Calculated minimum direct gap, effective hole mass and mean nearest-neighbour distance of crystals that contain aluminium

The 8 crystals that contain aluminium in the table below were calculated with PBE in CP2K 2026.2, and for each we give the minimum direct gap, effective hole mass and mean nearest-neighbour distance.

| crystal | structure | minimum direct gap (eV) | hole mass (mₑ) | mean nearest-neighbour distance (Å) |
|---|---|---|---|---|
| LaAlO3 | R-3c | 4.05 | 1.669 | 2.04 |
| AlInP2 | Pmn2_1 | 1.43 | 0.290 | 2.43 |
| Sr2TaAlO6 | P4/mmm | 1.75 | 1.341 | 2.10 |
| Al3Ga2Sb2As3 | Cm | 0.44 | 0.106 | 2.53 |
| LuYAl2O6 | R32 | 5.29 | 0.899 | 1.97 |
| Al4SbP3 | Amm2 | 0.56 | 0.262 | 2.42 |
| Al3InAs4 | P-43m | 1.13 | 0.189 | 2.51 |
| ScAl2Ga3As6 | P3m1 | 0.71 | 0.239 | 2.51 |

At the top end of the mean nearest-neighbour distance values sits Al3Ga2Sb2As3 with 2.53 Å. At the bottom end is LuYAl2O6 with 1.97 Å. Crystals with a larger effective hole mass mostly show a smaller mean nearest-neighbour distance, although not every pair need follow this. One exception is given by LaAlO3 and LuYAl2O6: the effective hole mass is larger for LaAlO3 (1.669 mₑ) than for LuYAl2O6 (0.899 mₑ), while the mean nearest-neighbour distance is larger for LaAlO3 (2.04 Å) than for LuYAl2O6 (1.97 Å).